## Results for crystals of three elements: maximum zone-centre phonon frequency without LO shift, volume per atom and minimum optical phonon frequency

For 8 crystals of three elements, the maximum zone-centre phonon frequency without LO shift, volume per atom and minimum optical phonon frequency were calculated with SevenNet-0, using SevenNet, and are collected in the table below.

<table>
<tr><th>crystal</th><th>structure</th><th>max. phonon at Γ, no LO shift (cm⁻¹)</th><th>volume per atom (Å³)</th><th>min. optical phonon at Γ (cm⁻¹)</th></tr>
<tr><td>Ag3AsO3</td><td>R3c</td><td>624.5</td><td>14.53</td><td>38.57</td></tr>
<tr><td>Mg3ZnO4</td><td>Pm-3m</td><td>467.4</td><td>9.79</td><td>165.93</td></tr>
<tr><td>TiCoSi</td><td>P-62m</td><td>395.8</td><td>12.99</td><td>106.20</td></tr>
<tr><td>W2MoSi6</td><td>Immm</td><td>347.7</td><td>13.68</td><td>77.02</td></tr>
<tr><td>VSnS4</td><td>Cmmm</td><td>328.3</td><td>21.12</td><td>−96.27</td></tr>
<tr><td>Ba3SO2</td><td>I4/mmm</td><td>271.9</td><td>26.54</td><td>−111.01</td></tr>
<tr><td>NbCo10Mo</td><td>R-3</td><td>256.4</td><td>11.68</td><td>77.85</td></tr>
<tr><td>VCo2Ge</td><td>Heusler</td><td>203.8</td><td>12.06</td><td>−90.65</td></tr>
</table>

No crystal in the table has a volume per atom above that of Ba3SO2, which is 26.54 Å³, and none has one below that of Mg3ZnO4, which is 9.79 Å³. There is a general trend in the table. When the minimum optical phonon frequency is higher, the volume per atom is in most cases smaller. Not every pair follows the tendency. W2MoSi6 has the higher minimum optical phonon frequency (77.02 cm⁻¹, compared with −90.65 cm⁻¹ for VCo2Ge), yet its volume per atom is larger (13.68 Å³, compared with 12.06 Å³). If we take only the 3 crystals that contain cobalt, the mean volume per atom is 12.24 Å³. The crystals outside this group give a mean of 17.13 Å³. Any negative frequency in this table is an imaginary frequency. It indicates that this form of the structure is not stable.